For this report I calculated the gap between filled and empty levels and defect formation energy of 17 point defects in crystals that contain zinc with r2SCAN, using VASP, and the results are collected in the table.

| crystal | crystal structure | defect | gap between filled and empty levels (eV) | defect formation energy (eV) |
|---|---|---|---|---|
| Zn3Ga2Se6 | R3 | Zn vacancy, cell of 43 atoms | 0.97 | 3.0 |
| Zn2BeTeSe2 | P3m1 | Zn-on-Te antisite, cell of 24 atoms | 0.19 | 4.5 |
| MgZn2O3 | Cmc2_1 | Zn-on-Mg antisite, cell of 24 atoms | 1.76 | 2.5 |
| ZnO | R3m | H interstitial, cell of 33 atoms | 0.00 | 1.6 |
| MgZnO2 | P4/mmm | O vacancy (next to 4 Mg and 2 Zn), cell of 31 atoms | 2.07 | 6.2 |
| InGaZnO4 | Imma | In-on-Ga antisite, cell of 28 atoms | 2.31 | 0.9 |
| MgZnSe2 | P3m1 | Se vacancy (site 4 of 6), cell of 35 atoms | 1.73 | 4.4 |
| MgZn7O8 | Amm2 | O vacancy (site 1 of 5), cell of 31 atoms | 2.15 | 4.2 |
| CaZn2P2 | P-3m1 | Zn vacancy, cell of 29 atoms | 0.00 | 2.5 |
| ZnCd5Se3S3 | P3m1 | S-on-Se antisite (site 3 of 3), cell of 36 atoms | 1.17 | −0.2 |
| Ba2ZnWO6 | Fm-3m | Zn-on-W antisite, cell of 40 atoms | 0.00 | 11.1 |
| MgZnCdTe3 | P3m1 | Te vacancy (next to 4 Mg), cell of 47 atoms | 1.33 | 4.0 |
| ZnSb2O4 | P4_2/mbc | O vacancy (next to 1 Sb and 2 Zn), cell of 27 atoms | 1.29 | 4.1 |
| MgZn4Se4S | R3m | Se vacancy (site 1 of 4), cell of 29 atoms | 1.76 | 4.0 |
| Zn2CdSeS2 | I-4m2 | Cd vacancy, cell of 29 atoms | 0.00 | 4.1 |
| Zn4SeS3 | P3m1 | S vacancy (site 3 of 3), cell of 31 atoms | 1.51 | 4.2 |
| Zn2CdS3 | I-4m2 | O interstitial, cell of 31 atoms | 1.97 | 0.0 |

The mean gap between filled and empty levels is 1.80 eV among the 6 crystals that contain magnesium and 0.86 eV among those that do not. Comparing the gap between filled and empty levels with the defect formation energy, I did not see a consistent pattern in these crystals. Here the defects carry no charge, and their energies assume that atoms are exchanged with the pure elements.